Runs in GPAW with r2SCAN gave the formation energy and net spin moment per atom of the 7 crystals that contain cobalt listed in the table. The mean atomic mass was added from the formula and did not come from the calculations.

| crystal | structure | mean atomic mass (u) | formation energy (eV/atom) | net moment per atom (μB) |
|---|---|---|---|---|
| CoNi2RhRu | Cm | 76.06 | 0.0945 | 1.072 |
| TiNbCo4 | P4_122 | 62.75 | -0.1624 | 0.880 |
| GaFeCo2 | Heusler | 60.86 | -0.2635 | 1.289 |
| MgCr4CoO8 | F-43m | 29.94 | -2.3390 | 1.071 |
| Nb2FeCo3 | P6_3/mmc | 69.74 | -0.0878 | 1.237 |
| TiAl8CoNi4 | P2/m | 39.82 | -0.5503 | 0.133 |
| CdCo2Ge | Heusler | 75.73 | 0.2814 | 0.417 |

At the top of the range for formation energy stood CdCo2Ge with 0.2814 eV/atom, and at the bottom stood MgCr4CoO8 with -2.3390 eV/atom. The table showed a tendency for the formation energy to be higher in crystals whose mean atomic mass was higher. One case ran the other way: CoNi2RhRu, with the higher mean atomic mass (76.06 u against 75.73 u for CdCo2Ge), had a formation energy of 0.0945 eV/atom, lower than the 0.2814 eV/atom of CdCo2Ge. Whether every one of these crystals can actually be made was not settled by the calculations, and some are known only on paper.